For 19 crystals that contain selenium, the Young's modulus and volume per atom were computed with MACE-MPA-0, using MACE 0.3.16. The results are given in the table.

```
crystal,Young's modulus (GPa),volume per atom (Å³)
ZnCo2Se4 (spinel),100.07,19.09
PdPt3Se8 (R-3),78.76,20.02
BaSnSeO2 (P4/mmm),107.26,20.57
Cu2HgSnSeS3 (Cm),52.08,22.82
Zn5TeSe2S2 (Imm2),64.27,23.37
MnZnSe2 (P-6m2),35.23,23.70
Zn3TeSeS (P3m1),58.85,24.48
Zn6Cd6TeSe2S9 (P31m),52.96,24.57
Cu2HgSnSe3S (Cm),47.96,24.59
MgZnSe2 (R3m),54.88,25.47
Sn4Te2SeS5 (Cm),47.21,27.11
Pb6SeS5 (P-3m1),62.53,27.74
GeSe4C (Cc),17.22,28.64
Hg5Se2S3 (R3m),36.70,28.67
Pb5Se3S2 (C2/m),57.94,29.04
MnCd3Se4 (Pmm2),35.24,29.22
ZnHgPb6Se8 (P2/m),36.68,30.17
Mg3HgTe2SeS (P3m1),37.67,30.49
SiSnSe4 (Fmm2),22.19,33.87
```

Crystals with a higher Young's modulus mostly have a smaller volume per atom, though this is a tendency and not a strict rule. Compare Pb5Se3S2 with MnZnSe2. Although Pb5Se3S2 has the higher Young's modulus (57.94 GPa versus 35.23 GPa), its volume per atom of 29.04 Å³ is larger than the 23.70 Å³ of MnZnSe2. The volume per atom ranges from 19.09 Å³ for ZnCo2Se4 to 33.87 Å³ for SiSnSe4. Of the crystals in the table, 3 contain lead. Their mean volume per atom is 28.98 Å³, while the others average 25.42 Å³.